# Crystals that contain hafnium: elastic constant C13 and Debye temperature

Using SIESTA and LDA, I worked out the elastic constant C13 and Debye temperature of 11 crystals that contain hafnium. The results are gathered in the table.

\begin{tabular}{lrrr}
\hline
crystal & structure & C13 (GPa) & elastic Debye temperature (K) \\
\hline
HfTaGe2 & P4/mmm & 40.27 & 304.35 \\
HfTaSi2 & P4/mmm & 41.38 & 324.48 \\
Sc3Hf & P-6m2 & 43.14 & 306.65 \\
SrHfCu10 & P6/mmm & 106.54 & 348.09 \\
ZrHfN2 & P4/mmm & 110.94 & 588.38 \\
HfTiC2 & P4/mmm & 112.88 & 671.96 \\
HfNbC2 & P4/mmm & 114.50 & 665.34 \\
HfS & WC type & 135.83 & 413.49 \\
HfN & NiAs type & 151.32 & 523.39 \\
HfWN2 & P-6m2 & 185.67 & 570.76 \\
HfMoN2 & P-3m1 & 198.64 & 637.50 \\
\hline
\end{tabular}

I see a general tendency for the Debye temperature to be higher when the elastic constant C13 is higher. It is a tendency, not a law. The rule does not hold for HfWN2 compared with HfTiC2. Its elastic constant C13 is higher (185.67 GPa versus 112.88 GPa), but its Debye temperature is lower (570.76 K versus 671.96 K). Likewise, HfS has a higher elastic constant C13 than ZrHfN2 (135.83 GPa and 110.94 GPa), while the Debye temperature of HfS, 413.49 K, is lower than the 588.38 K of ZrHfN2. If I separate the 4 crystals that contain nitrogen from the others, their mean Debye temperature comes to 580.01 K, compared with 433.48 K.